I ran LAK calculations in VASP 6.6.1 for 12 single layers, and the table collects their ionisation energy, electron affinity and band gap. Before these calculations, the structures had been relaxed with PBE.

| crystal | ionisation energy (eV) | electron affinity (eV) | band gap (eV) |
|---|---|---|---|
| Al3BN4 | 5.6 | 2.3 | 3.291 |
| GaSe | 6.2 | 3.5 | 2.612 |
| InSe | 6.3 | 4.2 | 2.067 |
| WMoTe4 | 4.8 | 3.6 | 1.176 |
| MoO3 | 8.9 | 6.6 | 2.297 |
| MgSnBr6 | 7.8 | 5.0 | 2.773 |
| AlB3N4 | 5.8 | 1.4 | 4.418 |
| BN | 6.0 | 1.0 | 5.063 |
| MgSnI6 | 6.7 | 5.1 | 1.555 |
| BiI3 | 6.8 | 3.8 | 3.019 |
| AlBN2 | 5.5 | 1.9 | 3.682 |
| TiSnF8 | 11.3 | 6.8 | 4.470 |

The highest ionisation energy in the table belongs to TiSnF8 (11.3 eV), the lowest to WMoTe4 (4.8 eV). On the whole, ionisation energy rises with electron affinity in this table, with some exceptions. WMoTe4 does not fit the trend. Compared with BN, its electron affinity is larger (3.6 eV against 1.0 eV), while its ionisation energy is lower (4.8 eV against 6.0 eV).